We calculated the surface energy and mean nearest-neighbour distance of 15 films that contain chlorine. The method was SevenNet-0, and the program was SevenNet 0.13.0.

```
crystal	crystal structure	film	surface energy (J/m²)	mean nearest-neighbour distance (Å)
LiCl(110)	rock salt	10.7 Å	0.3	2.433
Na5Br4Cl(100)	I4/mmm	6.3 Å	0.3	2.906
Li2ClF(11-20)	P3m1	7.1 Å	0.1	1.966
Na2MnCl4(010)	Pbam	12.0 Å	0.2	2.586
Tl2Ag2AsCl(100)	Pmn2_1	4.6 Å	0.1	2.667
LaCl3(0001)	P6_3/m	4.4 Å	0.1	2.818
Cs2TiPCl(11-20)	P-6m2	8.5 Å	-0.2	3.031
LaCN2Cl(010)	P2_1/m	8.0 Å	0.5	1.791
GaAgSbCl(11-20)	R3m	6.5 Å	0.2	2.504
Na2ClF(110)	P4/mmm	10.6 Å	0.1	2.479
CsClO4(001)	F-43m	12.1 Å	0.1	1.778
CaClF(11-20)	P6_3/mmc	5.9 Å	0.6	2.394
KCl(110)	rock salt	20.3 Å	0.3	3.141
CuAgCl2(11-20)	P3m1	7.9 Å	0.0	2.311
K2MgCl4(100)	I4/mmm	7.4 Å	0.2	2.677
```

Mean nearest-neighbour distance and surface energy show no clear relation in this table.